Calculated net spin moment per atom and volume per atom of crystals of space group I-42m that contain cobalt

For 10 crystals of space group I-42m that contain cobalt, we calculated net spin moment per atom and volume per atom with PBE, using VASP 6.6.1. The results are given in the following table. Unlike the other columns, the mean atomic mass is taken from the formula and not from the calculations.

```
crystal        mean atomic mass (u)  net moment per atom (μB)  volume per atom (Å³)
La4Mn2FeCoSn4                104.59                      0.85                 25.30
Ba2Mg17Co4                    40.16                      0.00                 21.57
La2Mg17Co4                    40.29                      0.00                 20.82
Zr2NbCo                       83.57                      0.00                 18.45
Nb8Co2PdSb4                   96.97                      0.00                 18.40
La7Co4Ni12                    83.15                      0.16                 16.82
LiCo4Ge6                      61.68                      0.00                 14.88
Fe2Co5NiPt8                  126.61                      1.11                 13.59
Fe2CoNi5Pt8                  126.55                      0.81                 13.57
Co2NiC                        47.14                      0.56                  9.02
```

Averaged over the 3 crystals that contain iron, the net spin moment per atom is 0.92 μB. For the remaining crystals the average is 0.10 μB. There is a general tendency for the mean atomic mass to be higher in crystals whose net spin moment per atom is larger. An exception is found in Co2NiC and Nb8Co2PdSb4. The net spin moment per atom is 0.56 μB for Co2NiC and 0.00 μB for Nb8Co2PdSb4, so Co2NiC has the larger net spin moment per atom, while its mean atomic mass, 47.14 u, is lower than that of Nb8Co2PdSb4, 96.97 u.